### Calculated Poisson's ratio, mean nearest-neighbour distance, formation energy and Young's modulus for crystals that contain magnesium

Below you'll find Poisson's ratio, mean nearest-neighbour distance, formation energy and Young's modulus for 17 crystals that contain magnesium. These are calculated values. I used SevenNet 0.13.0 with SevenNet-0+D3(BJ).

| crystal | Poisson's ratio | mean nearest-neighbour distance (Å) | formation energy (eV/atom) | Young's modulus (GPa) |
|---|---|---|---|---|
| Mg4Si3GeN8 (P1) | 0.283 | 1.83 | -1.1952 | 227.5 |
| MgSiO3 (C2/m) | 0.218 | 1.70 | -2.8926 | 199.7 |
| Mg2HfGeO6 (R3) | 0.286 | 1.97 | -2.7529 | 196.6 |
| Mg4ZnCdO6 (P2/m) | 0.294 | 2.12 | -2.2915 | 187.1 |
| Mg2ZrTi3O10 (Cm) | 0.330 | 1.92 | -3.0894 | 158.2 |
| MgHf2O5 (Cmcm) | 0.320 | 2.02 | -3.4011 | 156.2 |
| MgZrTiO5 (Cmc2_1) | 0.332 | 1.96 | -3.1272 | 151.6 |
| Mg4Hf2SiSnN8 (P1) | 0.324 | 1.96 | -1.1645 | 150.7 |
| Mg4Zr2SiSnN8 (P1) | 0.327 | 1.97 | -1.0968 | 138.9 |
| Mg2CdSnO4 (Pm) | 0.322 | 2.09 | -1.8600 | 103.5 |
| MgZnSiO4 (Cm) | 0.360 | 1.74 | -2.3266 | 89.4 |
| MgCdHgO3 (Cm) | 0.411 | 2.08 | -1.3256 | 52.2 |
| MgZnCd2S4 (P3m1) | 0.362 | 2.42 | -0.9119 | 50.1 |
| MgZnCl4 (P2/m) | 0.276 | 2.47 | -1.6460 | 29.0 |
| MgHgTe2 (P3m1) | 0.398 | 2.79 | -0.4481 | 24.5 |
| MgCd2Cl6 (P-31m) | 0.286 | 2.55 | -1.5082 | 24.2 |
| MgCd2HgTe4 (Pm) | 0.400 | 2.80 | -0.4063 | 23.2 |

The highest Young's modulus in the table belongs to Mg4Si3GeN8 (227.5 GPa). The lowest belongs to MgCd2HgTe4 (23.2 GPa). If you sort by Young's modulus, the mean nearest-neighbour distance mostly drops as you go. A higher Young's modulus tends to mean a smaller mean nearest-neighbour distance. It doesn't hold for every pair. Mg4ZnCdO6 has a Young's modulus of 187.1 GPa and MgZnSiO4 one of 89.4 GPa. Still, the mean nearest-neighbour distance of Mg4ZnCdO6 (2.12 Å) is larger than that of MgZnSiO4 (1.74 Å). Group the crystals by whether they contain mercury. The 3 that do have a mean Young's modulus of 33.3 GPa. The others come to 133.0 GPa.